For 10 crystals that contain oxygen I computed the minimum direct gaps with G0W0@PBEsol in VASP 6.6.1. The table gives the results. All structures come from an earlier relaxation with PBE. The mean atomic mass requires no calculation beyond the formula itself.

```
crystal            mean atomic mass (u)  minimum direct gap (eV)
HfTiPb2O6 (Fm-3m)                    74                    2.773
SnO2 (I4_1/amd)                      50                    3.068
Cu2O (Pn-3m)                         48                    1.274
Li2TaNbO6 (P4mm)                     38                    4.421
InAgSi2O6 (I-42m)                    37                    2.557
Sc3InO6 (R3)                         35                    5.276
ZrSiO4 (Cmmm)                        31                    3.220
Al3InO6 (R3)                         29                    5.636
Ti2N2O (Cmc2_1)                      28                    3.534
Al2O3 (C2/m)                         20                    7.342
```

Most crystals with a higher mean atomic mass have a smaller minimum direct gap. One exception is HfTiPb2O6: its mean atomic mass is higher than that of Cu2O (74 u against 48 u), yet its minimum direct gap is larger (2.773 eV against 1.274 eV). Al2O3 has the largest minimum direct gap in the table (7.342 eV), and Cu2O has the smallest minimum direct gap (1.274 eV). These calculations do not show whether all of these crystals can be made, and some of them exist only on paper.